This memo covers 8 point defects in crystals that contain indium. For each one the table gives gap between filled and empty levels and maximum atomic spin moment, as calculated with r2SCAN in the unnamed plane-wave code.

| crystal | crystal structure | defect | gap between filled and empty levels (eV) | max. spin moment of an atom (μB) |
|---|---|---|---|---|
| CuInS2 | I-42d | Ta-doped, cell of 32 atoms | 0.000 | 1.0 |
| Al5In2As4P3 | R3m | Si-doped, cell of 42 atoms | 0.000 | 0.2 |
| InAs | zinc blende | 25% Nb | 0.000 | 1.3 |
| InCuSe2 | I-42d | 10% Ti | 0.049 | 0.8 |
| Y3In2N5 | R-3m | Pb-doped, cell of 30 atoms | 0.203 | 0.2 |
| InGaZnO4 | R3m | Li-doped, cell of 28 atoms | 0.291 | 0.6 |
| Al2InN3 | Cm | far pair of C dopants, cell of 36 atoms | 0.365 | 0.4 |
| In2O3 | R-3c | 3.57% Au | 0.673 | 0.9 |

Knowing the gap between filled and empty levels of a crystal here tells you little about its maximum atomic spin moment.